## Calculated values of band gap, ionisation energy, mean nearest-neighbour distance and surface energy, films with (100) faces that contain phosphorus

This table collects calculated band gap, ionisation energy, mean nearest-neighbour distance and surface energy for 13 films with (100) faces that contain phosphorus. The calculations used r2SCAN and were carried out in VASP 6.6.1.

```
crystal	crystal structure	film	band gap (eV)	ionisation energy (eV)	mean nearest-neighbour distance (Å)	surface energy (J/m²)
Ga5As2P3(100)	C2	8.7 Å	1.2	5.0	2.42	1.2
AlGa2P3(100)	C2	11.6 Å	1.5	5.7	2.34	1.0
Al5AsP4(100)	Imm2	7.8 Å	1.7	6.0	2.34	1.0
Al2BAsP2(100)	Imm2	9.2 Å	1.2	5.7	2.12	1.0
Al2InP3(100)	Imm2	7.9 Å	1.8	5.9	2.36	0.9
AlInAsP(100)	Pmn2_1	6.1 Å	1.0	5.6	2.41	0.8
Ga5P4N(100)	Imm2	7.4 Å	1.8	5.7	2.16	0.8
AlInP2(100)	Pmn2_1	8.0 Å	2.2	5.9	2.37	0.7
Ga2In3P5(100)	I-4m2	4.0 Å	1.7	5.5	2.39	0.6
In3SbAsP(100)	Imm2	8.9 Å	0.9	4.9	2.62	0.5
In5As4P(100)	I-4m2	4.3 Å	1.8	5.3	2.56	0.5
Ga3Sb2P(100)	Imm2	4.2 Å	1.5	5.2	2.41	0.5
Ag3PS4(100)	Pmn2_1	11.3 Å	2.2	5.8	2.21	0.3
```

The largest and smallest values of ionisation energy are found for Al5AsP4(100) (6.0 eV) and In3SbAsP(100) (4.9 eV) respectively. Crystals with a larger mean nearest-neighbour distance tend to have a lower ionisation energy, though not without exception.

Al5AsP4(100) is an exception to this: its mean nearest-neighbour distance is larger than that of Al2BAsP2(100) (2.34 Å against 2.12 Å), yet its ionisation energy is higher (6.0 eV against 5.7 eV). Of the crystals listed, 6 contain aluminium. Their mean ionisation energy is 5.8 eV, while the others average 5.3 eV.